**Bulk modulus and Fermi velocity across crystals of two elements**

This entry records bulk modulus and Fermi velocity for 13 crystals of two elements. None of the values are measured: each comes from an r2SCAN calculation in the unnamed code.

\begin{tabular}{lrr}
\hline
crystal & bulk modulus (GPa) & mean Fermi velocity (×10⁵ m/s) \\
\hline
HgS (rock salt) & 77 & 5.2 \\
LaS (rock salt) & 85 & 7.1 \\
CeS (rock salt) & 91 & 1.2 \\
YS (rock salt) & 100 & 8.9 \\
Al2Co (antifluorite) & 126 & 5.9 \\
CoGe2 (fluorite) & 138 & 6.3 \\
TaAs (rock salt) & 167 & 6.5 \\
TaP (rock salt) & 194 & 7.8 \\
CoSi2 (fluorite) & 197 & 7.8 \\
NbMo (CsCl type) & 224 & 8.8 \\
WMo (P4/nmm) & 296 & 5.4 \\
WMo (CsCl type) & 297 & 6.6 \\
W3Mo (Fm-3m) & 309 & 6.2 \\
\hline
\end{tabular}

For Fermi velocity, the extremes are YS at 8.9 ×10⁵ m/s and CeS at 1.2 ×10⁵ m/s, the former being the highest and the latter the lowest in the set. As far as this table goes, knowing the bulk modulus of a crystal tells one little about its Fermi velocity.